## Calculated mean nearest-neighbour distance and formation energy for crystals that contain mercury

Below you'll find the mean nearest-neighbour distance and formation energy of 14 crystals that contain mercury. Everything was calculated in MACE 0.3.16 at the MACE-MPA-0 level. The mean atomic mass is fixed by the formula alone and isn't an output of the calculations.

| crystal | structure | mean nearest-neighbour distance (Å) | formation energy (eV/atom) | mean atomic mass (u) |
|---|---|---|---|---|
| HgPbTe2 | P-4m2 | 2.99 | −0.1892 | 166 |
| HgCdTe2 | Cm | 2.88 | −0.3405 | 142 |
| Cd3HgSe4 | R-3m | 2.88 | −0.3746 | 107 |
| Hg4PbTe4Se | R3m | 2.87 | −0.1909 | 160 |
| Hg2SeS | Pmmn | 2.80 | −0.0136 | 128 |
| Hg2TeS | R3m | 2.68 | −0.1271 | 140 |
| Al2HgS4 | spinel | 2.46 | −0.8100 | 55 |
| MgHg3S2O2 | P3m1 | 2.33 | −0.6021 | 90 |
| InHgO2 | P6_3/mmc | 2.25 | −1.0937 | 87 |
| Cd3HgO4 | C2/m | 2.21 | −0.9264 | 75 |
| Zn6HgO7 | C2/m | 2.13 | −1.2257 | 50 |
| MgZnHgO3 | P3m1 | 2.03 | −1.5010 | 56 |
| Mg3HgO4 | Cm | 2.02 | −2.1186 | 42 |
| CdHgC2O6 | R-3 | 1.51 | −1.3143 | 43 |

The highest formation energy in the table belongs to Hg2SeS, at −0.0136 eV/atom, and the lowest to Mg3HgO4, at −2.1186 eV/atom. There's a general trend here: the higher the formation energy, the higher the mean atomic mass, more or less. One exception is Hg2SeS against Hg4PbTe4Se: Hg2SeS has the higher formation energy (−0.0136 eV/atom versus −0.1909 eV/atom), but its mean atomic mass is lower, 128 u versus 160 u. The 7 crystals that contain oxygen have a mean formation energy of −1.2545 eV/atom, the rest −0.2923 eV/atom.

Calculations like these don't tell us whether all of these crystals can actually be made. Some of them exist only on paper.